Crystals of space group R-3m that contain nitrogen: mean nearest-neighbour distance, density and band gap

This record gives calculated mean nearest-neighbour distance, density and band gap for 9 crystals of space group R-3m that contain nitrogen. The calculations were run in the unnamed code with r2SCAN+rVV10. The mean atomic mass column was taken from the formula, not from the calculations.

```
crystal	mean nearest-neighbour distance (Å)	density (g/cm³)	mean atomic mass (u)	band gap (eV)
CdCN2	1.5108	4.856	38	2.75
Ti3AlN4	2.0652	5.130	28	0.00
Ga3AlN4	2.0753	6.707	37	1.97
Ti2CN	2.1329	5.186	30	0.00
Sc3AlN4	2.1803	4.290	27	0.59
AlIn3N4	2.2300	7.756	53	1.32
Y3AlN4	2.3293	5.597	44	0.74
LaY4N5	2.4712	6.130	56	0.50
Ba2N	2.7387	4.606	96	0.00
```

The upper end of the mean nearest-neighbour distance range was 2.7387 Å, for Ba2N. The lower end was 1.5108 Å, for CdCN2. A larger mean nearest-neighbour distance mostly went together with a higher mean atomic mass. Against the tendency, Sc3AlN4 shows a larger mean nearest-neighbour distance than CdCN2 (2.1803 Å vs. 1.5108 Å), while its mean atomic mass is lower (27 u vs. 38 u).